Effective hole mass, density and lattice parameter a of crystals of space group I-42d

Here we collect 15 crystals of space group I-42d together with their effective hole mass, density and lattice parameter a. Every value was calculated with HSE06, using VASP.

```
crystal  hole mass (mₑ)  density (g/cm³)  a (Å)
NaGaSe2             0.5              3.9   6.60
AlAgTe2             0.3              5.3   6.38
NaGaS2              0.7              2.8   6.29
AlAuTe2             0.2              6.6   6.26
SnSe2               0.6              4.6   6.24
ZnSiSb2             0.1              5.1   6.07
SnS2                0.8              3.4   6.03
MgGeAs2             0.2              4.2   5.95
ZnPbP2              0.1              5.8   5.75
Al2GeSe             0.5              3.6   5.73
GeS2                0.7              3.1   5.72
SiS2                1.1              2.3   5.58
ZnSiP2              0.3              3.4   5.40
BeGeAs2             0.2              4.9   5.39
ZnBeS2              0.4              3.4   5.16
```

In SiS2 1.1 mₑ, GeS2 0.7 mₑ, SnS2 0.8 mₑ, one element moves down its group, but the effective hole mass does not follow a steady rise or fall. On the whole, the effective hole mass is smaller where the density is higher, although this is a tendency and not a strict rule. SnSe2 and ZnSiP2 go against the tendency. Although the density of SnSe2 is higher (4.6 g/cm³ versus 3.4 g/cm³), its effective hole mass is larger than that of ZnSiP2 (0.6 mₑ versus 0.3 mₑ). A further exception is found for AlAgTe2 and MgGeAs2. The density of AlAgTe2 is higher (5.3 g/cm³ against 4.2 g/cm³), but its effective hole mass of 0.3 mₑ is larger than the 0.2 mₑ of MgGeAs2. The mean effective hole mass is 0.7 mₑ for the 5 crystals that contain sulfur and 0.3 mₑ for all the others.